### Calculated elastic constant C12, shear modulus and Debye temperature for crystals of space group F-43m

We calculate the elastic constant C12, shear modulus and Debye temperature of 11 crystals of space group F-43m with MACE-MPA-0+D3(BJ) in MACE 0.3.16 and collect the values in the table below. The formula alone fixes the mean atomic mass, so it is not a calculated result.

| crystal | C12 (GPa) | shear modulus (GPa) | mean atomic mass (u) | elastic Debye temperature (K) |
|---|---|---|---|---|
| HfMnIrGe | 188.60 | 31 | 125 | 207 |
| Al5AgSe8 | 70.09 | 21 | 62 | 254 |
| ZrSiO4 | 93.36 | 15 | 31 | 308 |
| TiSiO4 | 95.70 | 26 | 23 | 457 |
| ZnGa4CdO8 | 142.67 | 60 | 42 | 466 |
| Sc4ZnCdO8 | 130.70 | 59 | 35 | 515 |
| BaTaSbO6 | 81.25 | 110 | 60 | 541 |
| MgSc4ZnO8 | 123.90 | 72 | 28 | 623 |
| MgZnFeH6 | 92.86 | 60 | 17 | 666 |
| Mg4TiSiO8 | 111.29 | 94 | 22 | 791 |
| Mg4SiGeO8 | 103.13 | 106 | 23 | 800 |

Knowing the elastic constant C12 tells us little about the mean atomic mass here. Of all entries, HfMnIrGe reaches the highest elastic constant C12 (188.60 GPa), while Al5AgSe8 stays at the lowest (70.09 GPa).